My calculations with LDA in the unnamed code gave the band gap, electron affinity and ionisation energy of the 15 films that contain oxygen shown in the table.

```
crystal          crystal structure                     film  band gap (eV)  electron affinity (eV)  ionisation energy (eV)
CdO(10-10)                wurtzite                   12.4 Å            0.2                    5.71                     5.9
MgCd3O4(10-10)                   –  12 Å, Mg at the surface            0.6                    4.92                     5.5
Ag2O(111)                    Pn-3m                    8.0 Å            0.6                    4.76                     5.4
GaCuO2(10-10)             P6_3/mmc                   10.2 Å            0.9                    4.49                     5.4
ScInCdO4(11-20)                R3m                    8.5 Å            1.6                    4.16                     5.8
SnSiO4(010)                   Cmmm                   12.7 Å            1.7                    5.87                     7.6
CeO2(100)                 I4_1/amd                    8.5 Å            1.7                    3.79                     5.5
TiO2(001)                   rutile                    8.8 Å            2.5                    4.15                     6.6
La2YScO6(010)                   Cm                    5.6 Å            2.6                    1.58                     4.2
La3LuO6(010)                    Cm                    3.8 Å            2.7                    1.69                     4.4
ScInO3(0001)                   R-3                    9.5 Å            3.0                    3.73                     6.7
LaYO3(001)                    C2/m                    5.7 Å            3.3                    1.89                     5.2
CaMoO4(001)                 I4_1/a                    5.5 Å            3.7                    3.93                     7.6
MgSiO3(11-20)                  R-3                    9.4 Å            3.7                    3.26                     7.0
Li2SiO3(110)                Cmc2_1                    4.6 Å            4.1                    2.66                     6.8
```

At the top of the range for band gap is Li2SiO3(110) with 4.1 eV, and at the bottom is CdO(10-10) with 0.2 eV. When I compared the band gap with the electron affinity, a larger band gap was most of the time linked to a smaller electron affinity.

I noticed at least one case that does not fit. With 3.7 eV, the band gap of CaMoO4(001) is larger than the 2.6 eV of La2YScO6(010), but the electron affinity of CaMoO4(001) is larger, at 3.93 eV against 1.58 eV. SnSiO4(010) and Ag2O(111) also do not follow the pattern. With 1.7 eV, SnSiO4(010) has the larger band gap of the two (Ag2O(111) has 0.6 eV), but its electron affinity is larger: 5.87 eV for SnSiO4(010) and 4.76 eV for Ag2O(111). If I only take the 3 crystals that contain cadmium, the mean band gap is 0.8 eV. The other crystals give a mean of 2.5 eV.